### A computational survey of densities of states near the Fermi level in crystals of space group P3m1

This table collects rev-vdW-DF2 results for the densities of states near the Fermi level of 9 crystals of space group P3m1. I performed the calculations with Quantum ESPRESSO 7.5. The column of mean atomic masses reflects only the composition given by each formula, not the calculations.

```
crystal,mean atomic mass (u),DOS within 0.2 eV of the Fermi level (states/eV per atom)
ScAuAsCl,88.1,0.827
TaReTeS3,98.5,0.703
Mo3Ge2Sn2C3,70.7,0.528
ZnWPb2O5,82.6,0.471
TaMoSnSe6,96.6,0.398
WSnTe3Se,127.4,0.386
MoSnTe3Se,112.7,0.372
CdSnPCl,74.4,0.191
Al2B2AsN3,24.1,0.079
```

Of all entries, ScAuAsCl has the highest density of states near the Fermi level (0.827 states/eV per atom) and Al2B2AsN3 the lowest (0.079 states/eV per atom). The mean atomic mass does not follow the density of states near the Fermi level in any clear way here.

Some of these crystals exist only on paper, and calculations like mine do not show whether all of them can be made.